Density, elastic constant C11 and mean nearest-neighbour distance of crystals of four elements

Below are the density, elastic constant C11 and mean nearest-neighbour distance of 9 crystals of four elements. We calculated them with MACE-MPA-0, using MACE. Unlike the other values, the mean atomic mass is simply worked out from the formula.

\begin{tabular}{lrrrr}
\hline
crystal & density (g/cm³) & mean atomic mass (u) & C11 (GPa) & mean nearest-neighbour distance (Å) \\
\hline
SrLi3AuSb2 (R3m) & 5.81 & 78 & 84.2 & 2.8394 \\
GaIn2As2P (P3m1) & 4.97 & 80 & 97.7 & 2.5476 \\
Ba3ZnP2O (P4/mmm) & 4.23 & 79 & 51.8 & 2.5085 \\
Mn3GaFe3Si (R3m) & 7.62 & 54 & 301.7 & 2.4293 \\
ZrZnSeO2 (P4/mmm) & 4.76 & 54 & 332.9 & 2.3355 \\
Sr2HfPbO6 (P4/mmm) & 7.32 & 66 & 235.2 & 2.2525 \\
GaInSbN (R3m) & 5.98 & 80 & 79.6 & 2.1991 \\
Y2SnPbO6 (R-3) & 6.24 & 60 & 199.2 & 2.1836 \\
Ta2CuAgO6 (R32) & 8.77 & 63 & 301.7 & 2.0525 \\
\hline
\end{tabular}

Crystals with a higher elastic constant C11 tend to have a lower mean atomic mass. The rule is not strict. Compare GaIn2As2P and Ba3ZnP2O. GaIn2As2P has the higher elastic constant C11, 97.7 GPa against 51.8 GPa. But its mean atomic mass, 80 u, is higher than the 79 u of Ba3ZnP2O. Of all the crystals here, ZrZnSeO2 has the highest elastic constant C11: 332.9 GPa. At the other end sits Ba3ZnP2O, with 51.8 GPa.